# Density of states near the Fermi level, formation energy and volume per atom across crystals that contain platinum

We calculate the density of states near the Fermi level, formation energy and volume per atom of 11 crystals that contain platinum with rVV10, running the unnamed code, and collect the results in this table. The formula alone fixes the mean atomic mass, so this column is not a calculated result.

| crystal | DOS within 0.2 eV of the Fermi level (states/eV per atom) | formation energy (eV/atom) | mean atomic mass (u) | volume per atom (Å³) |
|---|---|---|---|---|
| ZrPtSb2Br2 (Pm) | 0.42 | −0.63 | 114.9 | 27.210 |
| CrPtS4 (P2/m) | 0.46 | −0.55 | 62.6 | 18.370 |
| TaPtSe4 (P2/m) | 0.57 | −0.43 | 115.3 | 23.485 |
| PtWS4 (P2/m) | 0.49 | −0.42 | 84.5 | 19.714 |
| Pt2TeSe2S (P3m1) | 0.33 | −0.34 | 118.0 | 22.191 |
| Pt3Te2Se4 (P3m1) | 0.33 | −0.34 | 128.5 | 23.215 |
| PtSnSe4 (P-3m1) | 0.20 | −0.32 | 104.9 | 24.236 |
| VPtTe4 (P2/m) | 0.62 | −0.25 | 126.1 | 27.214 |
| PtMoSe4 (P-6m2) | 0.57 | −0.21 | 101.2 | 22.070 |
| PtMoTe2S2 (P3m1) | 0.58 | −0.21 | 101.7 | 22.490 |
| Pt2Si3Sn2C3 (P3m1) | 0.29 | 0.10 | 74.8 | 15.494 |

VPtTe4 has the largest volume per atom in the table, at 27.214 Å³, and Pt2Si3Sn2C3 has the smallest, at 15.494 Å³. In most cases, a crystal whose mean atomic mass is higher also has a larger volume per atom. Compare Pt2TeSe2S with PtSnSe4: Pt2TeSe2S has a higher mean atomic mass (118.0 u against 104.9 u), and still its volume per atom is smaller (22.191 Å³ against 24.236 Å³).